### Table of elastic constant C11, mean nearest-neighbour distance and Young's modulus, crystals that contain selenium

For 14 crystals that contain selenium, elastic constant C11, mean nearest-neighbour distance and Young's modulus were calculated with vdW-DF-C09, using SIESTA. The results are tabulated below.

| crystal | C11 (GPa) | mean nearest-neighbour distance (Å) | Young's modulus (GPa) |
|---|---|---|---|
| PtSeS (P-3m1) | 199.2 | 2.48 | 97 |
| PtSe2 (CdI2 type) | 174.1 | 2.54 | 85 |
| NbSe2 (P6_3/mmc) | 146.4 | 2.61 | 57 |
| CaSn3Se4 (Pm-3m) | 137.3 | 3.00 | 77 |
| PdSe2 (Pa-3) | 121.0 | 2.54 | 68 |
| ZrSnSe4 (P-3m1) | 115.3 | 2.72 | 63 |
| Zn2SeS (P3m1) | 103.9 | 2.35 | 69 |
| Zn2TeSe (P3m1) | 94.4 | 2.49 | 62 |
| Al2TeSe (R3m) | 82.0 | 2.57 | 38 |
| AlGaSe5 (I-4) | 64.7 | 2.49 | 58 |
| CdSe (zinc blende) | 62.6 | 2.66 | 37 |
| HgSe (zinc blende) | 60.1 | 2.69 | 28 |
| MgSe (zinc blende) | 58.9 | 2.59 | 43 |
| K2Se (antifluorite) | 32.1 | 3.29 | 22 |

The table shows a tendency for Young's modulus to follow elastic constant C11. Crystals with a higher elastic constant C11 mostly have a higher Young's modulus. NbSe2 and Zn2SeS break the pattern. Elastic constant C11: 146.4 GPa for NbSe2, 103.9 GPa for Zn2SeS. Young's modulus: 57 GPa for NbSe2, 69 GPa for Zn2SeS, so the Young's modulus of NbSe2 is lower. CdSe is also an exception: it has the higher elastic constant C11 (62.6 GPa against 58.9 GPa for MgSe), yet its Young's modulus is lower, at 37 GPa against 43 GPa. Young's modulus is highest for PtSeS, at 97 GPa, and lowest for K2Se, at 22 GPa.